**Minimum direct gap, density and effective electron mass of crystals that contain silicon**

Below are 9 crystals that contain silicon. For each, minimum direct gap, density and effective electron mass were calculated with revTPSS, using VASP.

| crystal | structure | minimum direct gap (eV) | density (g/cm³) | electron mass (mₑ) |
|---|---|---|---|---|
| Mg4ZrSi2SnN8 | P1 | 2.77 | 4.0 | 0.3 |
| Mg2SiO4 | spinel | 4.99 | 3.5 | 0.4 |
| Si3N4 | Fd-3m | 3.41 | 4.0 | 0.4 |
| SiO2 | rutile | 5.49 | 4.2 | 0.4 |
| Zr2SiGeO8 | Imm2 | 2.33 | 5.2 | 0.4 |
| SiO2 | Pnma | 5.92 | 2.8 | 0.5 |
| SiP2O7 | P6_3/m | 6.22 | 2.8 | 0.5 |
| TiSi3O8 | P2/m | 1.20 | 4.2 | 1.1 |
| ZrSi3O8 | C2/m | 3.16 | 4.6 | 1.2 |

The crystals that contain zirconium number 3. Their density is 4.6 g/cm³ on average, against 3.6 g/cm³ for the others. Sorted by minimum direct gap, the crystals show a mostly falling density. A crystal with a larger minimum direct gap usually has a lower density. SiO2 (rutile) and Mg4ZrSi2SnN8 break the trend. The minimum direct gap is larger for SiO2 (rutile) (5.49 eV) than for Mg4ZrSi2SnN8 (2.77 eV). The density is higher for SiO2 (rutile) (4.2 g/cm³) than for Mg4ZrSi2SnN8 (4.0 g/cm³).